The bulk modulus, transverse speed of sound and longitudinal speed of sound given here for 11 crystals of three elements are results of PET-OMAD-S calculations carried out with UPET 0.3.1.

\begin{tabular}{lrrr}
\hline
crystal & bulk modulus (GPa) & transverse speed of sound (km/s) & longitudinal speed of sound (km/s) \\
\hline
In5Sb3As2 (Imm2) & 46.4 & 1.97 & 3.65 \\
Zr2HfN3 (P-3m1) & 250.8 & 3.85 & 6.78 \\
GaB4As5 (Cm) & 115.5 & 3.97 & 6.53 \\
Ti3CdC (Pm-3m) & 147.1 & 3.93 & 6.70 \\
Mg8Ge3Pb (Pm-3m) & 45.9 & 2.91 & 4.84 \\
ZrTaN2 (Pmma) & 273.7 & 3.72 & 6.53 \\
RuOs3Si4 (Im-3m) & 275.9 & 3.15 & 5.88 \\
NbCu3S4 (I-42m) & 91.9 & 1.87 & 4.91 \\
ScTaMo2 (P2/m) & 164.9 & 2.29 & 4.79 \\
SnSeO4 (Cmmm) & 172.6 & 2.91 & 6.30 \\
NaLi3Te2 (Pn-3m) & 27.2 & 1.74 & 3.51 \\
\hline
\end{tabular}

The highest transverse speed of sound in the table is found for GaB4As5 (3.97 km/s), the lowest for NaLi3Te2 (1.74 km/s). A tendency is seen for the longitudinal speed of sound to be higher in crystals whose transverse speed of sound is higher. This does not hold for GaB4As5 and Zr2HfN3. The transverse speed of sound of GaB4As5 is higher, 3.97 km/s against 3.85 km/s, while its longitudinal speed of sound is lower, 6.53 km/s against 6.78 km/s. ScTaMo2 and NbCu3S4 also run counter to the tendency, since for ScTaMo2 a higher transverse speed of sound (2.29 km/s vs. 1.87 km/s for NbCu3S4) is accompanied by a lower longitudinal speed of sound (4.79 km/s vs. 4.91 km/s for NbCu3S4).